In the table, 16 crystals of three elements are given with their mean nearest-neighbour distance and minimum direct gap, which were obtained from r2SCAN+rVV10 calculations in the unnamed plane-wave code. The mean atomic mass is derived from the formula of each crystal rather than calculated.

```
crystal	mean nearest-neighbour distance (Å)	minimum direct gap (eV)	mean atomic mass (u)
Ba5Br8Cl2 (P4/n)	3.2068	4.8	93.12
Pb2TeSe (R3m)	2.9276	1.4	155.24
Zn2HgTe3 (P1)	2.6688	0.7	119.02
ZnPbSe2 (P-6m2)	2.5782	0.6	107.63
CaClF (P6_3/mmc)	2.5036	6.2	31.51
SnPS3 (Pc)	2.1624	2.3	49.17
ScIn3O6 (R3)	2.0987	2.9	48.54
TaSbC2 (R3m)	2.0904	1.8	81.68
TiGeO3 (cubic perovskite)	2.0819	2.4	33.70
MgPbO3 (R3c)	2.0631	1.4	55.90
ZnCdO2 (R3m)	2.0297	0.2	52.45
YTaO4 (C2/c)	1.9587	4.8	55.64
Si3PbC4 (P3m1)	1.9106	1.3	42.44
WMoO6 (Pmc2_1)	1.7677	2.8	46.97
Li2HN (R3m)	1.4539	3.2	7.22
H8C16S3 (P2_12_12_1)	1.2454	3.0	10.98
```

In general, the mean nearest-neighbour distance is larger where the mean atomic mass is higher. YTaO4 and CaClF go against this. Although the mean atomic mass of YTaO4 (55.64 u) is higher than that of CaClF (31.51 u), a smaller mean nearest-neighbour distance is obtained for YTaO4: 1.9587 Å against 2.5036 Å. Of all crystals in the table, H8C16S3 has the smallest mean nearest-neighbour distance (1.2454 Å) and Ba5Br8Cl2 the largest (3.2068 Å).